## Calculated formation energy and mean nearest-neighbour distance of crystals that contain iodine

This section reports the formation energy and mean nearest-neighbour distance of 6 crystals that contain iodine. The values were computed at the PBE+SOC level using SIESTA.

```
crystal	structure	formation energy (eV/atom)	mean nearest-neighbour distance (Å)
CaZnAsI	Pmm2	-0.7617	2.70
CaCdAsI	Pmm2	-0.7936	2.79
CaHgAsI	Pmm2	-0.8002	2.78
CaMgAsI	Pmm2	-0.9636	2.77
K4I3Cl	Pm-3m	-1.8211	3.51
K4ICl3	Pm-3m	-2.0216	3.32
```

The mean nearest-neighbour distance ranges from 2.70 Å for CaZnAsI to 3.51 Å for K4I3Cl. The table shows a tendency for the mean nearest-neighbour distance to decrease as the formation energy increases. CaCdAsI and CaMgAsI run against this tendency. CaCdAsI has the higher formation energy (−0.7936 eV/atom against −0.9636 eV/atom), yet its mean nearest-neighbour distance is larger (2.79 Å against 2.77 Å). The series CaZnAsI 2.70 Å, CaCdAsI 2.79 Å, CaHgAsI 2.78 Å shows no steady trend in the mean nearest-neighbour distance as one element moves down its group.